**Computed density of states near the Fermi level and volume per atom of crystals of space group I4/mmm**

I calculated the density of states near the Fermi level and volume per atom of 8 crystals of space group I4/mmm with HSE06 in the unnamed code, and the results are in the table below. The mean atomic mass in the table is not a result of the calculations. It follows directly from the formula.

| crystal | mean atomic mass (u) | DOS within 0.2 eV of the Fermi level (states/eV per atom) | volume per atom (Å³) |
|---|---|---|---|
| NiAuSn | 124.79 | 0.45 | 17.2 |
| CoAuSn | 124.87 | 0.38 | 17.0 |
| InNiSn | 97.41 | 0.27 | 19.3 |
| Cu3Pd | 74.26 | 0.24 | 12.8 |
| Cu2Ag | 78.32 | 0.23 | 14.0 |
| AlAu2 | 140.31 | 0.21 | 16.4 |
| AlAg2 | 80.91 | 0.19 | 16.6 |
| AlCu2 | 51.36 | 0.18 | 12.7 |

As a rule, a higher density of states near the Fermi level goes with a larger volume per atom in this table, with some exceptions. Cu3Pd and AlAg2 go against this. The density of states near the Fermi level of Cu3Pd is higher (0.24 states/eV per atom against 0.19 states/eV per atom), but its volume per atom is smaller than that of AlAg2 (12.8 Å³ against 16.6 Å³). The lowest density of states near the Fermi level belongs to AlCu2, at 0.18 states/eV per atom. The highest belongs to NiAuSn, at 0.45 states/eV per atom.